For 17 crystals that contain cadmium, the volume per atom, formation energy and band gap on the k-point mesh were computed with PBE+U in VASP 6.6.1, and the results appear in the table. Gaps under 0.1 eV are given as zero.

```
crystal               volume per atom (Å³)  formation energy (eV/atom)  gap on the k-point mesh (eV)
EuCd4Ni4 (P6_3/mmc)                  19.05                        0.03                          0.00
Eu4DyCd24 (I-43m)                    25.06                       -0.20                          0.00
Eu3Ho5Cd2Rh2 (F-43m)                 28.21                       -0.34                          0.00
Cd2CoBiO6 (Cmc2_1)                   13.56                       -1.31                          0.00
Mn2Cd4O7 (Cmce)                      12.92                       -1.52                          0.84
Cd2CoWO6 (P2_1/c)                    11.99                       -1.71                          1.85
Mn4Cr3CdO12 (R-3)                    10.49                       -1.91                          0.11
V2CdAs2O10 (Fdd2)                    12.45                       -1.97                          1.71
V6CdPb2O18 (R3m)                     12.65                       -2.12                          1.91
V3CdO7 (R-3)                         13.20                       -2.24                          1.82
KCdNiF6 (Imma)                       14.77                       -2.41                          2.04
CsCdNiF6 (Imma)                      17.36                       -2.42                          1.96
ZnCdFeF6 (Cc)                        13.63                       -2.55                          1.60
Ti2CdCoO6 (Pmc2_1)                   10.84                       -2.58                          2.19
Ta2MnCdO7 (Ima2)                     13.03                       -2.77                          1.95
CrCdF5 (C2/c)                        14.72                       -2.80                          3.44
VCdF5 (Cmcm)                         15.19                       -2.90                          2.19
```

Crystals with a higher formation energy mostly had a smaller band gap on the k-point mesh. A counterexample came from V6CdPb2O18 and ZnCdFeF6: with -2.12 eV/atom the formation energy of V6CdPb2O18 was higher than the -2.55 eV/atom of ZnCdFeF6, but its band gap on the k-point mesh of 1.91 eV was larger than 1.60 eV.